## A table of crystals that contain nickel and their maximum zone-centre phonon frequency without LO shift and elastic constant C33

Below you will find 12 crystals that contain nickel, each with its maximum zone-centre phonon frequency without LO shift and elastic constant C33. These numbers were calculated, not measured: the method is r2SCAN, and the program is the unnamed code.

```
crystal    structure  max. phonon at Γ, no LO shift (cm⁻¹)  C33 (GPa)
NiSe        P4_2/mmc                                313.23        192
Mg2Ni3N         R-3m                                432.23        244
NiIr3         P4/mmm                                252.26        454
TaAlNiIr        P4mm                                344.60        345
NiO         P4_2/mmc                                704.88        495
Al3NiPtRh       P4mm                                375.93        231
NiAgIr2       P4/mmm                                234.33        289
CaCoNiSi2      I-4m2                                376.16        181
Al3CoNiPt       P4mm                                376.15        236
AlNiCu          P3m1                                350.11        309
Al3NiCu         P3m1                                391.10        303
HfNiRuSi2      I-4m2                                543.21        357
```

The elastic constant C33 does not follow the maximum zone-centre phonon frequency without LO shift in any clear way for these crystals. Averaged over the 3 crystals that contain iridium, the maximum zone-centre phonon frequency without LO shift is 277.06 cm⁻¹. Over all the others, it is 429.22 cm⁻¹. The maximum zone-centre phonon frequency without LO shift runs from 234.33 cm⁻¹ for NiAgIr2 up to 704.88 cm⁻¹ for NiO.